For this table we calculated the ionisation energy and band gap of 14 films that contain aluminium, using HSE03 as implemented in VASP 6.6.1. The structures used here were relaxed beforehand with PBEsol.

| crystal | crystal structure | film | ionisation energy (eV) | band gap (eV) |
|---|---|---|---|---|
| AlF3(10-10) | R-3c | 7.1 Å | 11.30 | 8.0 |
| Y2ScAlO6(11-20) | P-6m2 | 7.0 Å | 5.95 | 4.3 |
| AlCuSe2(110) | I-42d | 3.9 Å | 6.39 | 3.3 |
| LiAlS2(11-20) | P3m1 | 9.4 Å | 6.55 | 3.1 |
| AlBN2(11-20) | – | 7 Å, Al at the surface | 5.50 | 3.0 |
| Al2AsP(11-20) | R3m | 3.9 Å | 6.20 | 2.6 |
| ScAlGaN3(110) | I4mm | 8.6 Å | 4.63 | 2.5 |
| AlAs(10-10) | wurtzite | 17.4 Å | 5.67 | 2.0 |
| AlGaInP3(11-20) | P3m1 | 7.9 Å | 5.79 | 1.8 |
| Al3As2P(11-20) | P3m1 | 7.9 Å | 5.85 | 1.7 |
| ScAlN2(010) | C2/m | 7.6 Å | 4.24 | 1.5 |
| Al2GaSb2As(100) | Imm2 | 8.5 Å | 5.25 | 1.3 |
| AlInP2(11-20) | R3m | 6.0 Å | 5.79 | 1.0 |
| AlGaInBiSb4(100) | I-4 | 6.4 Å | 5.04 | 1.0 |

There is a general trend in the table for the band gap to be larger where the ionisation energy is higher. An example that goes the other way: the ionisation energy of AlInP2(11-20) (5.79 eV) is higher than that of ScAlGaN3(110) (4.63 eV), and still AlInP2(11-20) has a smaller band gap, 1.0 eV compared with 2.5 eV.

Al3As2P(11-20) and AlBN2(11-20) also go against the tendency: Al3As2P(11-20) has the higher ionisation energy of the two (5.85 eV against 5.50 eV), yet its band gap is smaller (1.7 eV against 3.0 eV). Among the crystals in the table, AlF3(10-10) has the highest ionisation energy at 11.30 eV, and ScAlN2(010) has the lowest at 4.24 eV.